## Crystals of space group Cmc2_1 that contain oxygen, calculated density and mean nearest-neighbour distance

Calculated density and mean nearest-neighbour distance for 9 crystals of space group Cmc2_1 that contain oxygen. Method PET-OMat-S+D3(BJ), program UPET. The mean atomic mass needs no calculation and is given from the formula.

| crystal | density (g/cm³) | mean nearest-neighbour distance (Å) | mean atomic mass (u) |
|---|---|---|---|
| ScHO2 | 3.08 | 1.543 | 19 |
| Si2N2O | 2.80 | 1.672 | 20 |
| Ge2N2O | 4.56 | 1.801 | 38 |
| Li2GeO3 | 3.52 | 1.810 | 22 |
| MgZrTiO5 | 4.05 | 1.952 | 30 |
| La2Ti2O7 | 5.79 | 1.978 | 44 |
| Zn2CdO3 | 5.99 | 2.024 | 49 |
| In2O3 | 7.19 | 2.119 | 56 |
| SnO | 6.51 | 2.169 | 67 |

Of all entries, In2O3 has the highest density and Si2N2O the lowest (7.19 g/cm³ and 2.80 g/cm³). In most rows a higher mean atomic mass goes with a higher density.

Counterexample: mean atomic mass of Si2N2O is higher than that of ScHO2 (20 u, 19 u), yet the density of Si2N2O is lower (2.80 g/cm³, 3.08 g/cm³). Although the atoms of Si2N2O are heavier than those of ScHO2, Si2N2O is less dense, because each atom takes up more room (11.876 Å³ against 10.508 Å³).